**Crystals that contain tungsten: Debye temperature, maximum zone-centre phonon frequency without LO shift, density and volume per atom**

Listed below are the Debye temperature, maximum zone-centre phonon frequency without LO shift, density and volume per atom of 11 crystals that contain tungsten, as calculated with MACE-MPA-0 in MACE 0.3.16.

```json
[
  {"crystal": "HfW3Se8", "structure": "P1", "elastic Debye temperature (K)": 247.60, "max. phonon at Γ, no LO shift (cm⁻¹)": 228, "density (g/cm³)": 9.260, "volume per atom (Å³)": 20.35},
  {"crystal": "NaW2S4", "structure": "P2/m", "elastic Debye temperature (K)": 272.65, "max. phonon at Γ, no LO shift (cm⁻¹)": 376, "density (g/cm³)": 6.451, "volume per atom (Å³)": 19.08},
  {"crystal": "MnW3", "structure": "Pm-3n", "elastic Debye temperature (K)": 289.88, "max. phonon at Γ, no LO shift (cm⁻¹)": 145, "density (g/cm³)": 16.974, "volume per atom (Å³)": 14.83},
  {"crystal": "Nb3Pd4WSi4", "structure": "Pm", "elastic Debye temperature (K)": 396.99, "max. phonon at Γ, no LO shift (cm⁻¹)": 339, "density (g/cm³)": 9.441, "volume per atom (Å³)": 14.67},
  {"crystal": "TiRu2W", "structure": "P4/mmm", "elastic Debye temperature (K)": 428.66, "max. phonon at Γ, no LO shift (cm⁻¹)": 271, "density (g/cm³)": 12.403, "volume per atom (Å³)": 14.52},
  {"crystal": "WSiGe", "structure": "Fmm2", "elastic Debye temperature (K)": 513.32, "max. phonon at Γ, no LO shift (cm⁻¹)": 334, "density (g/cm³)": 10.963, "volume per atom (Å³)": 14.37},
  {"crystal": "Co3Pd3PtW", "structure": "P-4m2", "elastic Debye temperature (K)": 349.56, "max. phonon at Γ, no LO shift (cm⁻¹)": 211, "density (g/cm³)": 13.219, "volume per atom (Å³)": 13.74},
  {"crystal": "V2FeW", "structure": "Heusler", "elastic Debye temperature (K)": 401.04, "max. phonon at Γ, no LO shift (cm⁻¹)": 234, "density (g/cm³)": 10.588, "volume per atom (Å³)": 13.39},
  {"crystal": "Co3AgW2", "structure": "R-3m", "elastic Debye temperature (K)": 371.31, "max. phonon at Γ, no LO shift (cm⁻¹)": 378, "density (g/cm³)": 13.548, "volume per atom (Å³)": 13.33},
  {"crystal": "WSnO5", "structure": "C2", "elastic Debye temperature (K)": 428.03, "max. phonon at Γ, no LO shift (cm⁻¹)": 892, "density (g/cm³)": 7.304, "volume per atom (Å³)": 12.42},
  {"crystal": "Zr5WN6", "structure": "C2/m", "elastic Debye temperature (K)": 524.57, "max. phonon at Γ, no LO shift (cm⁻¹)": 467, "density (g/cm³)": 8.439, "volume per atom (Å³)": 11.87}
]
```

A larger volume per atom usually comes with a lower Debye temperature in this table, with some exceptions. Against this tendency, TiRu2W has a larger volume per atom than Co3AgW2 (14.52 Å³ against 13.33 Å³) but a higher Debye temperature (428.66 K against 371.31 K). Nb3Pd4WSi4 and Co3Pd3PtW form a further exception. The volume per atom of Nb3Pd4WSi4, 14.67 Å³, is larger than the 13.74 Å³ of Co3Pd3PtW, whereas the Debye temperature of Nb3Pd4WSi4, 396.99 K, is higher than the 349.56 K of Co3Pd3PtW. Of all entries, Zr5WN6 has the highest Debye temperature (524.57 K) and HfW3Se8 the lowest (247.60 K).